The table below gives the formation energy and net spin moment per atom of 11 crystals that contain europium, calculated with PBE+U in VASP.

```
crystal       structure  formation energy (eV/atom)  net moment per atom (μB)
Eu2CoSn2O7      P-42_1m                       −2.25                       1.4
CsEuCl3            Pnma                       −2.67                       1.4
EuGa3Ni2           Cmcm                       −0.49                       1.2
Ba2EuBr6       P4_2/mnm                       −2.52                       0.8
Eu2In16NiPt6       Cmmm                       −0.45                       0.6
EuZn12Co          Fm-3c                       −0.16                       0.5
EuCo6Si6           Immm                       −0.44                       0.5
EuZn2AlPd2       P6/mmm                       −0.61                       0.4
EuMn2Ga2Co       P6/mmm                       −0.09                       0.0
Eu4In12Pd         Im-3m                       −0.40                       0.0
Eu2Zn2Al9Ir        Cmcm                       −0.34                       0.0
```

The highest formation energy belongs to EuMn2Ga2Co (−0.09 eV/atom), and the lowest formation energy to CsEuCl3 (−2.67 eV/atom). Crystals with a higher formation energy tend, on the whole, to have a smaller net spin moment per atom. This does not hold for Eu2In16NiPt6 and EuZn2AlPd2. The formation energy of Eu2In16NiPt6 is higher, at −0.45 eV/atom against −0.61 eV/atom, but its net spin moment per atom is larger, at 0.6 μB against 0.4 μB. A further exception concerns EuZn12Co and Eu4In12Pd: EuZn12Co has the higher formation energy of the two (−0.16 eV/atom against −0.40 eV/atom), yet its net spin moment per atom is larger than that of Eu4In12Pd (0.5 μB against 0.0 μB).